# Germanium vacancies in crystals that contain germanium: outward shift of the neighbours and defect formation energy

The calculations used SevenNet-l3i5 as implemented in SevenNet 0.13.0. They were carried out for 8 germanium vacancies in crystals that contain germanium. The table gives the resulting outward shift of the neighbours and defect formation energy.

```
crystal  crystal structure                                      defect  mean outward shift of neighbours (Å)  defect formation energy (eV)
GeSn                  Pmma                Ge vacancy, cell of 31 atoms                                  -0.4                         0.857
Ge                P6_3/mmc                Ge vacancy, cell of 35 atoms                                  -0.4                         1.500
Mn3Ge           Cu3Au type                Ge vacancy, cell of 31 atoms                                  -0.1                         2.696
Si5Ge3                 R3m  Ge vacancy (site 3 of 3), cell of 31 atoms                                  -0.3                         2.706
Ge3N4               P6_3/m                Ge vacancy, cell of 27 atoms                                   0.1                         8.933
Ge2SnN4             P2_1/m  Ge vacancy (site 1 of 2), cell of 27 atoms                                   0.1                         8.933
GeSnO4                Cmmm                Ge vacancy, cell of 23 atoms                                   0.2                        11.060
Si2GeO6                 C2                Ge vacancy, cell of 35 atoms                                   0.0                        12.134
```

The defect formation energy ranges from 0.857 eV for the Ge vacancy in GeSn to 12.134 eV for the Ge vacancy in Si2GeO6. The table shows a tendency. A higher defect formation energy usually comes with a larger outward shift of the neighbours. An exception appears with the Ge vacancy in Si2GeO6 and the Ge vacancy in Ge3N4. With 12.134 eV, the Ge vacancy in Si2GeO6 has the higher defect formation energy, while the Ge vacancy in Ge3N4 has 8.933 eV. The outward shift of the neighbours of the Ge vacancy in Si2GeO6, 0.0 Å, is smaller than the 0.1 Å of the Ge vacancy in Ge3N4.